Sheets that contain sulfur compared by band gap and interlayer binding energy

For 7 sheets that contain sulfur we calculated the band gap and interlayer binding energy with r2SCAN+rVV10, using VASP. The results are collected in the table below.

| crystal | form | band gap (eV) | binding energy of the two layers (J/m²) |
|---|---|---|---|
| ScGe2SbS5 | turned 180°, S over a deeper S | 0.000 | 0.290 |
| SnTeS | parallel, Te over Sn | 0.000 | 0.275 |
| NbS2 | turned 180°, S over a hollow | 0.000 | 0.367 |
| Ge2Sb2S5 | turned 180°, S over S | 0.720 | 0.178 |
| ZrSeS | turned 180°, S over Zr | 0.953 | 0.257 |
| PtSeS | parallel, Se over S | 1.105 | 0.176 |
| WS2 | turned 180°, S over S | 1.743 | 0.225 |

Sorting by band gap and by interlayer binding energy gives broadly opposite orders, since crystals with a larger band gap tend to have a lower interlayer binding energy. When ZrSeS and Ge2Sb2S5 are compared, the tendency is reversed: ZrSeS has the larger band gap, 0.953 eV against 0.720 eV, yet its interlayer binding energy is higher, 0.257 J/m² against 0.178 J/m².